Using GPAW 26.7.0, the mean nearest-neighbour distance, elastic constant C11, elastic constant C44 and elastic constant C12 were calculated at the r2SCAN level for 6 crystals of space group Fm-3m that contain silver, and the values are summarised in the following table.

| crystal | mean nearest-neighbour distance (Å) | C11 (GPa) | C44 (GPa) | C12 (GPa) |
|---|---|---|---|---|
| LiAg7 | 2.888 | 116 | 50 | 79.73 |
| AlAg3 | 2.792 | 110 | 54 | 108.97 |
| Ag3Sn | 2.914 | 84 | 43 | 88.10 |
| Cs2AgAsBr6 | 2.926 | 45 | 11 | 18.14 |
| Cs2InAgBr6 | 2.956 | 43 | 10 | 18.40 |
| Cs2AgBiBr6 | 3.061 | 42 | 8 | 16.19 |

Ordered by elastic constant C44, the crystals fall in exactly the reverse sequence to that obtained by mean nearest-neighbour distance. Of the crystals considered, Cs2AgBiBr6 has the largest mean nearest-neighbour distance, at 3.061 Å, whereas AlAg3, at 2.792 Å, has the smallest.